## Calculated density of states near the Fermi level and work function of films that contain rhodium

Here we list 8 films that contain rhodium together with their density of states near the Fermi level and work function. The values are results of r2SCAN calculations that we run in GPAW. All structures come from a prior relaxation with PBEsol.

| crystal | crystal structure | film | DOS within 0.2 eV of the Fermi level (states/eV per atom) | work function (eV) |
|---|---|---|---|---|
| RhO2(001) | rutile | 7.7 Å | 0.816 | 5.5 |
| AlNiCuRh(110) | Pmm2 | 6.4 Å | 0.784 | 4.9 |
| TiAlCoRh(110) | P4mm | 4.2 Å | 0.738 | 4.6 |
| Al7Pt2Rh2(001) | – | 9 Å, Pt at the surface | 0.426 | 4.6 |
| RhGe(001) | P2_13 | 9.7 Å | 0.505 | 4.5 |
| Al9Rh2(001) | – | 9 Å, Al at the surface | 0.366 | 4.5 |
| RhB(10-10) | NiAs type | 11.6 Å | 0.183 | 4.4 |
| LaRhSi3(100) | I4mm | 4.2 Å | 0.587 | 4.1 |

In most cases, a higher density of states near the Fermi level goes together with a larger work function. One departure is seen for LaRhSi3(100), whose density of states near the Fermi level of 0.587 states/eV per atom is higher than the 0.366 states/eV per atom of Al9Rh2(001), while its work function of 4.1 eV is smaller than the 4.5 eV of Al9Rh2(001). RhO2(001) shows the highest density of states near the Fermi level in the table, at 0.816 states/eV per atom, while RhB(10-10) has the lowest, at 0.183 states/eV per atom.